Crystals that contain aluminium and their calculated Poisson's ratio, volume per atom and elastic constant C44

This entry collects the Poisson's ratio, volume per atom and elastic constant C44 of 9 crystals that contain aluminium. The values are results of PBEsol calculations performed with the unnamed code.

```
crystal,structure,Poisson's ratio,volume per atom (Å³),C44 (GPa)
MnAl2Si,P6_3/mmc,0.2511,13.5,85
Al2GaCo3,P4/mmm,0.2661,11.3,144
TiAl2Rh,P-6m2,0.2686,15.1,99
ScAlO3,R3c,0.2696,9.7,104
Al7Sb2As2P3,R3m,0.2735,23.4,32
AlGa3In2Sb6,P3m1,0.2754,30.7,20
AlAgHg2Se4,I-42m,0.3687,26.4,23
Ti2Al2Cu2PtRh,P-4m2,0.3798,13.9,86
AlCuAu,half-Heusler,0.4888,16.3,1
```

Crystals with a larger volume per atom tend, on the whole, to have a lower elastic constant C44. An exception is found in TiAl2Rh and MnAl2Si. The volume per atom of TiAl2Rh is larger (15.1 Å³ against 13.5 Å³), but its elastic constant C44, at 99 GPa, is higher than that of MnAl2Si, at 85 GPa. The largest volume per atom in the table belongs to AlGa3In2Sb6 (30.7 Å³). The smallest is that of ScAlO3 (9.7 Å³).